Calculated minimum direct gap and density of crystals that contain aluminium

The table lists minimum direct gap and density for 11 crystals that contain aluminium, calculated with MS2 in VASP. The mean atomic mass is not a calculated result. It follows from the formula.

```
crystal      structure  minimum direct gap (eV)  mean atomic mass (u)  density (g/cm³)
AlGa2Sb2As        Imm2                      0.5                 80.81            5.059
Al3InP3N          Pmm2                      1.3                 37.84            3.424
Al3Ga2Sb4As       Imm2                      0.9                 78.24            4.693
GaAlSb2          P-4m2                      0.8                 85.06            4.883
YAl2N3            P3m1                      2.9                 30.82            4.022
ScAlN2            Pmmn                      1.2                 24.99            4.187
AlGaSbAs          P3m1                      0.7                 73.35            4.760
AlIn2As3         I-4m2                      0.7                 80.23            5.059
GaAlP2             R3m                      2.4                 39.66            3.248
Al3SbAsP            Cm                      1.2                 51.43            3.566
AlBAs2             R3m                      1.1                 46.91            4.287
```

Mean density: 3.413 g/cm³ for the 3 crystals that contain phosphorus, 4.619 g/cm³ for the rest. Where the minimum direct gap is larger, the density is usually lower. YAl2N3 does not fit this trend. Its minimum direct gap is larger than that of Al3InP3N (2.9 eV against 1.3 eV), yet its density is higher (4.022 g/cm³ against 3.424 g/cm³).